### Calculated density of states near the Fermi level, maximum atomic spin moment, work function and surface energy of films with (110) faces that contain silicon

For 6 films with (110) faces that contain silicon, the density of states near the Fermi level, maximum atomic spin moment, work function and surface energy given here were obtained from PBEsol calculations carried out with Quantum ESPRESSO.

```
crystal	crystal structure	film	DOS within 0.2 eV of the Fermi level (states/eV per atom)	max. spin moment of an atom (μB)	work function (eV)	surface energy (J/m²)
CoSi2(110)	P4/mmm	3.8 Å	0.643	0.000	4.91	1.7
HfCoSi(110)	half-Heusler	10.1 Å	0.885	0.001	4.00	1.9
NiMoSi(110)	half-Heusler	9.8 Å	1.168	0.535	4.85	2.0
CdCoIrSi(110)	P4mm	8.0 Å	0.740	0.722	4.77	1.9
TiVSi4(110)	F222	6.0 Å	0.625	0.988	4.31	2.6
Fe3Si(110)	Fm-3m	3.9 Å	1.074	2.648	4.85	2.6
```

The surface energy and the density of states near the Fermi level show no clear relation to each other in this table. The 3 crystals that contain cobalt have a mean density of states near the Fermi level of 0.756 states/eV per atom, while the remaining ones average 0.956 states/eV per atom.